Effective electron mass and minimum direct gap of crystals of space group Pmm2 that contain oxygen

For 10 crystals of space group Pmm2 that contain oxygen, effective electron mass and minimum direct gap were calculated with PBE using CP2K 2026.2. The results are tabulated below. All structures had been relaxed with PBEsol before these calculations. The mean atomic mass is not a calculated result but follows from the formula.

| crystal | electron mass (mₑ) | mean atomic mass (u) | minimum direct gap (eV) |
|---|---|---|---|
| ScTaPb2O6 | 0.31 | 73.6 | 2.728 |
| LaTaPb2O6 | 0.39 | 83.0 | 2.060 |
| Zr2HfSiO8 | 0.40 | 43.1 | 1.760 |
| LiInSi2O6 | 0.43 | 27.4 | 3.070 |
| Zr2HfSnO8 | 0.45 | 50.6 | 2.571 |
| TiPbBi2O6 | 0.61 | 76.9 | 1.611 |
| ZrPbBi2O6 | 0.66 | 81.2 | 1.134 |
| HfPbBi2O6 | 0.67 | 90.0 | 1.105 |
| HfTi2SiO8 | 0.80 | 35.9 | 2.061 |
| Ba2HfTiO6 | 1.57 | 59.7 | 2.768 |

Of the crystals listed, Ba2HfTiO6 has the largest effective electron mass (1.57 mₑ) and ScTaPb2O6 the smallest effective electron mass (0.31 mₑ). There is no evident relation between the effective electron mass and the minimum direct gap among the crystals listed. The effective electron mass increases at every step down the group: TiPbBi2O6 0.61 mₑ, ZrPbBi2O6 0.66 mₑ, HfPbBi2O6 0.67 mₑ. Calculations of this kind do not show whether all of these crystals can be made, and some exist only on paper.